# Crystals that contain oxygen: minimum direct gaps

For 10 crystals that contain oxygen we calculated the minimum direct gaps with WC in FLEUR. The values are set out in the following table. Relaxed structures from PBEsol served as the starting point for these calculations. Mean atomic masses are taken from the formulae rather than from the calculations. Whether each of these crystals can actually be prepared is not shown by such calculations, and some of them are purely hypothetical.

| crystal | structure | minimum direct gap (eV) | mean atomic mass (u) |
|---|---|---|---|
| HfTiO4 | P-4m2 | 2.4 | 48.4 |
| ZnGa2O4 | spinel | 2.7 | 38.4 |
| SrZrO3 | cubic perovskite | 3.6 | 45.4 |
| La2ScAlO6 | P4/mmm | 2.9 | 44.6 |
| CaZrO3 | cubic perovskite | 3.6 | 35.9 |
| Ta2PbO6 | P-31m | 3.1 | 73.9 |
| Y2ScAlO6 | R-3 | 4.4 | 34.6 |
| Y2Tl2S3O | Pm | 1.8 | 87.3 |
| LaYO3 | P3m1 | 4.3 | 55.2 |
| Li2GaRhO4 | P-3m1 | 0.6 | 31.3 |

No clear trend links minimum direct gap with mean atomic mass across these crystals. For minimum direct gap, the extremes are Y2ScAlO6 at 4.4 eV and Li2GaRhO4 at 0.6 eV, the former being the largest and the latter the smallest in the table.